**Crystals of space group Cm: density of states near the Fermi level and Fermi velocity**

This table covers 8 crystals of space group Cm. Listed are density of states near the Fermi level and Fermi velocity, calculated at the PBEsol level with GPAW 26.7.0. Structural relaxation was done separately, with PBE, before these runs. The mean atomic mass is not a calculated result. It follows from the formula.

| crystal | DOS within 0.2 eV of the Fermi level (states/eV per atom) | mean atomic mass (u) | mean Fermi velocity (×10⁵ m/s) |
|---|---|---|---|
| B2AsN | 0.2 | 27.6 | 5.126 |
| B2SbN | 0.3 | 39.3 | 6.747 |
| VMoH | 0.4 | 49.3 | 5.282 |
| Ni2PI | 0.7 | 68.8 | 3.637 |
| TaNbCN | 0.5 | 75.0 | 3.333 |
| TiTaSiGe | 0.5 | 82.4 | 4.296 |
| CoNiPd2 | 1.2 | 82.6 | 2.527 |
| CoPd2Pt | 1.1 | 116.7 | 2.899 |

At the top of the Fermi velocity range is B2SbN with 6.747 ×10⁵ m/s. At the bottom is CoNiPd2 with 2.527 ×10⁵ m/s. Density of states near the Fermi level generally runs against Fermi velocity: crystals whose Fermi velocity is higher mostly have a lower density of states near the Fermi level. Compare B2SbN and B2AsN: B2SbN has the higher Fermi velocity (6.747 ×10⁵ m/s, 5.126 ×10⁵ m/s), yet its density of states near the Fermi level of 0.3 states/eV per atom is higher than that of B2AsN, 0.2 states/eV per atom. Averaged over the 3 crystals that contain nitrogen, Fermi velocity is 5.069 ×10⁵ m/s. Over the other crystals it is 3.728 ×10⁵ m/s.